Below are transverse speed of sound and formation energy of 7 crystals of three elements. They come from PBE calculations run in CP2K. The mean atomic mass comes directly from the formula, not from the calculations.

```
crystal	structure	transverse speed of sound (km/s)	mean atomic mass (u)	formation energy (eV/atom)
CuPd3Sn2	Immm	1.63	103.4	-0.263
CdSnAs2	I-42d	2.04	95.2	-0.133
Li3AuO	Pm-3m	2.30	46.8	-1.198
Sn3PbS4	R-3m	2.39	86.4	-0.444
ZrTaSi2	Pmmm	2.90	82.1	-0.370
Al2NiRh	P4/mmm	3.38	53.9	-0.840
SnSiO4	I-4m2	3.65	35.1	-1.783
```

SnSiO4 has the highest transverse speed of sound in the table, at 3.65 km/s. CuPd3Sn2 has the lowest, at 1.63 km/s. Where the mean atomic mass is higher, the transverse speed of sound is usually lower. One exception involves ZrTaSi2 and Li3AuO. Of the two, ZrTaSi2 has the higher mean atomic mass, 82.1 u to 46.8 u. Its transverse speed of sound, at 2.90 km/s, is higher than the 2.30 km/s of Li3AuO.